Distance to the site's neighbours and change in volume per atom of platinum-doped crystals that contain oxygen

Below are calculated values of the distance to the site's neighbours and change in volume per atom for 19 platinum-doped crystals that contain oxygen. The method throughout was r2SCAN, run in the unnamed code.

| crystal | crystal structure | defect | mean distance to neighbours (Å) | change in volume (%) |
|---|---|---|---|---|
| LiNbO3 | R3c | Pt-doped, cell of 70 atoms | 2.325 | 1.367 |
| MgO | rock salt | Pt-doped, cell of 54 atoms | 2.238 | 1.549 |
| Ni2SiO4 | spinel | Pt-doped, cell of 28 atoms | 2.226 | 3.701 |
| ZnO | zinc blende | Pt-doped, cell of 32 atoms | 2.171 | 1.757 |
| BiFeO3 | R3c | Pt-doped, cell of 40 atoms | 2.057 | 0.725 |
| BaNiO2 | Cmcm | Pt-doped, cell of 32 atoms | 2.040 | 1.891 |
| Cu2O | Pn-3m | Pt-doped, cell of 24 atoms | 2.033 | 1.231 |
| MnFe2O4 | spinel | Pt-doped, cell of 28 atoms | 2.033 | 0.984 |
| ZrO2 | P4_2/nmc | Pt-doped, cell of 48 atoms | 2.011 | 1.151 |
| IrO2 | rutile | Pt-doped, cell of 24 atoms | 1.999 | 0.343 |
| PbTiO3 | P4mm | Pt-doped, cell of 30 atoms | 1.997 | −3.920 |
| SrTiO3 | I4/mcm | Pt-doped, cell of 40 atoms | 1.991 | 0.311 |
| LaCu7O12 | Im-3 | Pt-doped, cell of 40 atoms | 1.990 | 1.799 |
| SrNi4O8 | R-3m | Pt-doped, cell of 26 atoms | 1.985 | 2.049 |
| Nb2O5 | C2/c | Pt-doped, cell of 28 atoms | 1.983 | −0.944 |
| LiNb3O8 | Cmcm | Pt-doped, cell of 48 atoms | 1.974 | −0.332 |
| AuPO4 | C2/c | Pt-doped, cell of 36 atoms | 1.963 | −0.067 |
| Ba2CoO4 | Pnma | Pt-doped, cell of 28 atoms | 1.929 | 1.817 |
| SiO2 | P4_12_12 | Pt-doped, cell of 24 atoms | 1.906 | 3.685 |

No obvious pattern links the change in volume per atom of these crystals to their distance to the site's neighbours. Of the crystals listed, Pt-doped LiNbO3 has the largest distance to the site's neighbours, at 2.325 Å, whilst Pt-doped SiO2 has the smallest, at 1.906 Å.